Crystals of space group P3m1 and their calculated mean nearest-neighbour distance and density

For 13 crystals of space group P3m1, the mean nearest-neighbour distance and density were calculated with RPBE, using SIESTA. The results are given in the table below. Unlike the other columns, the mean atomic mass is not calculated but taken from the formula.

```
crystal	mean atomic mass (u)	mean nearest-neighbour distance (Å)	density (g/cm³)
In3As2P	88	2.67	4.864
AlIn2As3	80	2.61	4.643
Al2GaP2N	33	2.17	3.046
Si5Ge6Pb	65	2.48	4.390
ZnCd3Hg2Se5S	103	2.67	5.683
Co3Ni3WMo	79	2.53	10.945
GaB2Sb3	76	2.38	5.522
Al2GaAs2N	48	2.25	4.020
Rb5Ag3	94	3.55	2.732
CdPbTeSe	132	2.87	5.312
GaIn2As2N	77	2.36	5.317
AlCuAg2	77	2.70	7.733
ZnBe2Cd3Se5S	71	2.45	4.735
```

The mean nearest-neighbour distance is largest for Rb5Ag3, at 3.55 Å, and smallest for Al2GaP2N, at 2.17 Å. In most cases, the crystals with a higher mean atomic mass are also those with a larger mean nearest-neighbour distance. One exception concerns GaIn2As2N and Si5Ge6Pb. The mean atomic mass is higher for GaIn2As2N (77 u) than for Si5Ge6Pb (65 u), while the mean nearest-neighbour distance of GaIn2As2N, at 2.36 Å, is smaller than that of Si5Ge6Pb, at 2.48 Å. It should be noted that RPBE tends to overestimate volumes slightly, which makes the densities slightly too low.